# Values of density and Debye temperature in crystals that contain scandium

What follows is a table of density and Debye temperature for 7 crystals that contain scandium, computed with PBE in VASP 6.6.1.

```json
[
  {"crystal": "Sc2PI3 (P4/mmm)", "density (g/cm³)": 4.576, "elastic Debye temperature (K)": 257.4},
  {"crystal": "ScInPd2 (Heusler)", "density (g/cm³)": 8.653, "elastic Debye temperature (K)": 269.8},
  {"crystal": "ScInNi2 (Heusler)", "density (g/cm³)": 7.414, "elastic Debye temperature (K)": 354.7},
  {"crystal": "ScAlBi2O6 (P-6m2)", "density (g/cm³)": 6.894, "elastic Debye temperature (K)": 356.0},
  {"crystal": "Sc2SnPbO6 (R-3)", "density (g/cm³)": 5.831, "elastic Debye temperature (K)": 423.8},
  {"crystal": "Sc3InC (Pm-3m)", "density (g/cm³)": 4.593, "elastic Debye temperature (K)": 519.9},
  {"crystal": "Sc3GaN4 (R-3m)", "density (g/cm³)": 4.878, "elastic Debye temperature (K)": 713.4}
]
```

I could not find any clear connection between the density and the Debye temperature in these crystals. With a density of 4.576 g/cm³, Sc2PI3 is very close to Sc3InC at 4.593 g/cm³. Even so, the Debye temperature of Sc2PI3 is 257.4 K, clearly apart from the 519.9 K of Sc3InC.